Calculated density, Young's modulus and Poisson's ratio for crystals that contain arsenic

Listed here are 8 crystals that contain arsenic and their density, Young's modulus and Poisson's ratio, each value calculated by UPET with PET-MAD-S 1.6.

```
crystal,structure,density (g/cm³),Young's modulus (GPa),Poisson's ratio
TiAs,rock salt,5.874,177.4,0.2324
Ga2AsP,P-4m2,4.737,110.1,0.2355
Ga7As6P,R3,5.123,102.0,0.2369
Ba2ZnAsN,P2_1/m,5.480,65.0,0.2667
In2AsP,Pca2_1,5.602,82.2,0.2684
KSr2AsI2,P-6m2,3.944,29.1,0.2867
CdGeAs2,I-42d,5.502,76.6,0.2921
Mg3SbAs,P2/c,3.790,49.7,0.3320
```

Young's modulus is highest for TiAs (177.4 GPa) and lowest for KSr2AsI2 (29.1 GPa). Crystals with a higher Poisson's ratio mostly have a lower Young's modulus, with some exceptions.

In2AsP and Ba2ZnAsN go against this: In2AsP has the higher Poisson's ratio (0.2684 against 0.2667) but the higher Young's modulus (82.2 GPa against 65.0 GPa). TiAs and Ga2AsP differ little in Poisson's ratio, 0.2324 against 0.2355, yet clearly in Young's modulus, 177.4 GPa against 110.1 GPa.